Results for crystals of the CsCl type: density of states near the Fermi level, degree of spin polarisation near the Fermi level and maximum atomic spin moment

For 9 crystals of the CsCl type, the table reports the density of states near the Fermi level, degree of spin polarisation near the Fermi level and maximum atomic spin moment as calculated with r2SCAN in GPAW 26.7.0. Before these calculations, a relaxation with PBE fixed the crystal structures. The mean atomic mass listed here derives from the formula and needs no calculation.

```
crystal  DOS within 0.2 eV of the Fermi level (states/eV per atom)  degree of spin polarisation (%)  mean atomic mass (u)  max. spin moment of an atom (μB)
MnNi                                                          0.51                            39.85                  56.8                              3.73
FeRh                                                          0.79                            80.59                  79.4                              3.38
FePd                                                          1.11                            72.34                  81.1                              3.30
FePt                                                          1.12                            72.20                 125.5                              3.26
FeNi                                                          1.30                            78.38                  57.3                              3.09
FeCo                                                          0.32                            19.29                  57.4                              3.08
HfV                                                           0.58                            57.27                 114.7                              2.04
TiCo                                                          0.59                            66.39                  53.4                              1.36
BeCo                                                          0.89                            65.54                  34.0                              0.56
```

Of all entries, FeNi has the highest density of states near the Fermi level (1.30 states/eV per atom) and FeCo the lowest density of states near the Fermi level (0.32 states/eV per atom). The density of states near the Fermi level and the degree of spin polarisation near the Fermi level mostly rise together: a higher density of states near the Fermi level usually comes with a higher degree of spin polarisation near the Fermi level.

One exception involves FePt and FeRh. The density of states near the Fermi level of FePt (1.12 states/eV per atom) exceeds that of FeRh (0.79 states/eV per atom), while its degree of spin polarisation near the Fermi level (72.20 %) is lower than that of FeRh (80.59 %). In the series FeNi 1.30 states/eV per atom, FePd 1.11 states/eV per atom, FePt 1.12 states/eV per atom, one element moves down its group of the periodic table, but the density of states near the Fermi level does not change in one direction throughout. Among the crystals that contain cobalt, 3 in number, the density of states near the Fermi level averages 0.60 states/eV per atom. Among the rest it averages 0.90 states/eV per atom.